For 8 crystals of space group P-3m1 that contain tellurium we calculated the lattice parameter a, density and minimum direct gap with rev-vdW-DF2, using VASP. The results are collected in the table below.

```
crystal	a (Å)	density (g/cm³)	minimum direct gap (eV)
Sb2Te3	4.28	6.2	0.2
PbBi4Te7	4.45	7.7	0.3
SnBi4Te7	4.44	7.5	0.3
Sc4CdTe7	4.14	5.6	1.0
Lu2Ge2Te5	4.25	6.9	0.9
Mg2In2Te2Se3	4.18	5.0	1.1
Sc4PbTe7	4.18	5.8	0.9
Mg2Al2Te2S3	3.95	3.5	2.6
```

A larger lattice parameter a is, on the whole, accompanied by a higher density. The comparison of Sb2Te3 with Lu2Ge2Te5 runs counter to this trend. Although Sb2Te3 has the larger lattice parameter a of the two (4.28 Å against 4.25 Å), its density is lower (6.2 g/cm³ against 6.9 g/cm³). At 7.7 g/cm³, the density of PbBi4Te7 is the highest in the set. The lowest value, 3.5 g/cm³, belongs to Mg2Al2Te2S3.